Computed values of distance to the site's neighbours, maximum gap near the Fermi level and maximum atomic spin moment for point defects in crystals that contain chlorine

The following table contains distance to the site's neighbours, maximum gap near the Fermi level and maximum atomic spin moment for 10 point defects in crystals that contain chlorine. The values were calculated with GPAW 26.7.0 at the PBE level.

| crystal | crystal structure | defect | mean distance to neighbours (Å) | max. gap near the Fermi level (eV) | max. spin moment of an atom (μB) |
|---|---|---|---|---|---|
| Cs2SnCl6 | Fm-3m | Al-doped, cell of 36 atoms | 2.3373 | 2.6 | 0.1 |
| AlCl3 | – | 25% Ge, sheet | 2.4866 | 3.4 | 0.2 |
| PbClF | P4/nmm | 12.5% In, −1.5% biaxial strain in the (001) plane | 2.3301 | 1.5 | 0.3 |
| Cs2InAgCl6 | Fm-3m | 16.7% Se | 2.6195 | 0.4 | 0.3 |
| K4Br3Cl | Pm-3m | S-doped, cell of 32 atoms | 3.2883 | 3.3 | 0.4 |
| BaClF | P4/nmm | 25% O | 2.6921 | 4.4 | 0.5 |
| MgZnCl4 | – | 25% Cu, sheet | 2.4945 | 3.3 | 0.5 |
| TiCl3 | – | 25% Sn, sheet | 2.8045 | 1.1 | 0.7 |
| Li6NiCl8 | Fm-3m | 8.33% Zn | 2.4860 | 1.0 | 1.2 |
| CrCl3 | – | Ti-doped, sheet, cell of 32 atoms | 2.4158 | 1.3 | 2.8 |

For these crystals, the maximum atomic spin moment cannot be judged from the distance to the site's neighbours, as no clear trend is seen.